Computed density of states near the Fermi level and defect formation energy for point defects in crystals that contain titanium

Below are density of states near the Fermi level and defect formation energy of 13 point defects in crystals that contain titanium. The values come from r2SCAN calculations run in VASP 6.6.1.

| crystal | crystal structure | defect | DOS within 0.4 eV of the Fermi level (states/eV per atom) | defect formation energy (eV) |
|---|---|---|---|---|
| Ti2NbCN2 | Amm2 | N-on-C antisite (next to 2 Nb and 4 Ti), cell of 24 atoms | 0.39 | −1.43 |
| TiH | rock salt | H interstitial, cell of 55 atoms | 0.71 | −0.39 |
| Ti3MoSi2C6 | C2 | C vacancy (site 1 of 3), cell of 35 atoms | 0.45 | 1.48 |
| Ti3WSi3Ge | Pm | Ge-on-W antisite, cell of 32 atoms | 0.52 | 1.20 |
| Ti4CN3 | Cmmm | C-on-N antisite (site 1 of 2), cell of 32 atoms | 0.34 | 1.76 |
| Zr3TiPt4Si4 | Pm | Ti-on-Zr antisite (next to 6 Pt, 5 Si, 2 Ti and 2 Zr), cell of 24 atoms | 0.31 | 0.57 |
| Ti3Al2Mo | P-3m1 | Mo-on-Al antisite, cell of 54 atoms | 0.52 | 0.48 |
| TiNbRu2O8 | Cmmm | O vacancy (next to 1 Nb, 1 Ru and 1 Ti), cell of 23 atoms | 0.33 | 4.45 |
| TiAl3 | C2/m | Ti-on-Al antisite (next to 7 Al and 5 Ti), cell of 24 atoms | 0.62 | −0.30 |
| ZrTiSi4 | Amm2 | Ti vacancy, cell of 29 atoms | 0.24 | 3.03 |
| TiTaNb2C4 | P4mm | Ti vacancy, cell of 31 atoms | 0.27 | 5.94 |
| Ti5Nb | P6/mmm | Nb-on-Ti antisite (14-fold site), cell of 36 atoms | 1.17 | 0.16 |
| HfTiN2 | Pmmn | Hf-on-Ti antisite, cell of 32 atoms | 0.34 | 0.01 |

A higher density of states near the Fermi level generally goes with a lower defect formation energy, though not in every case. Compare the Ge-on-W antisite in Ti3WSi3Ge and the Hf-on-Ti antisite in HfTiN2: density of states near the Fermi level is 0.52 states/eV per atom and 0.34 states/eV per atom, defect formation energy is 1.20 eV and 0.01 eV. So the Ge-on-W antisite in Ti3WSi3Ge has the higher density of states near the Fermi level but the higher defect formation energy. Of all entries, the Ti vacancy in TiTaNb2C4 shows the highest defect formation energy (5.94 eV) and the N-on-C antisite in Ti2NbCN2 the lowest (−1.43 eV). The defects are treated as neutral, with energies for atom exchange against the pure elements.